# Calculated surface energy, ionisation energy and mean nearest-neighbour distance for films with (100) faces

Below are 8 films with (100) faces with their surface energy, ionisation energy and mean nearest-neighbour distance, each calculated with PBE+D3 using CP2K.

| crystal | crystal structure | film | surface energy (J/m²) | ionisation energy (eV) | mean nearest-neighbour distance (Å) |
|---|---|---|---|---|---|
| SnO2(100) | rutile | 9.5 Å | 1.34 | 8.158 | 2.0703 |
| AlNO4(100) | I-4 | 4.6 Å | −0.71 | 7.630 | 1.4125 |
| Al2O3(100) | C2/m | 5.8 Å | 0.87 | 6.972 | 1.7955 |
| BAsO4(100) | I-4 | 4.5 Å | 1.30 | 6.254 | 1.5039 |
| Bi2SO2(100) | I4/mmm | 7.6 Å | 0.72 | 5.067 | 2.3314 |
| Si2Ge3C(100) | Imm2 | 3.6 Å | 0.89 | 4.777 | 2.1208 |
| CuBiTeO(100) | P4/nmm | 8.0 Å | 0.59 | 3.829 | 2.3641 |
| LaCuSeO(100) | P4/nmm | 8.1 Å | 0.98 | 3.587 | 2.3518 |

The highest ionisation energy belongs to SnO2(100), the lowest to LaCuSeO(100). The ionisation energy tends to be lower where the mean nearest-neighbour distance is larger. One exception: SnO2(100) has a larger mean nearest-neighbour distance than BAsO4(100) (2.0703 Å against 1.5039 Å), while its ionisation energy is higher (8.158 eV against 6.254 eV).